# Bulk modulus, formation energy and elastic constant C11 for a set of crystals of space group P3m1

This table gives calculated values of the bulk modulus, formation energy and elastic constant C11 for 9 crystals of space group P3m1. All values come from PET-MAD-S 1.6 calculations run in UPET.

| crystal | bulk modulus (GPa) | formation energy (eV/atom) | C11 (GPa) |
|---|---|---|---|
| CuAgRhIr | 173.11 | 0.14 | 330.1 |
| NbVN2 | 225.76 | -1.00 | 274.6 |
| AlGaBSb3 | 60.06 | 0.09 | 107.0 |
| Ga2InSbP2 | 59.25 | -0.26 | 95.2 |
| AlGa4BN6 | 206.84 | -0.75 | 296.0 |
| Si2Sn3C3 | 115.55 | 0.72 | 174.2 |
| AlGaTlSb3 | 45.51 | -0.12 | 77.3 |
| AgAuPd2Sn | 108.14 | -0.17 | 136.6 |
| Ga2In4Sb3As3 | 49.09 | -0.25 | 81.2 |

- On the whole, the elastic constant C11 rises with the bulk modulus: where the bulk modulus is higher, the elastic constant C11 is mostly higher too.
- NbVN2 and CuAgRhIr go against this tendency. The bulk modulus is 225.76 GPa for NbVN2 and 173.11 GPa for CuAgRhIr, so it is higher for NbVN2, but the elastic constant C11 of NbVN2 is lower: 274.6 GPa compared with 330.1 GPa.
- On average, the bulk modulus is 53.48 GPa for the 4 crystals that contain antimony. For the remaining crystals it is 165.88 GPa.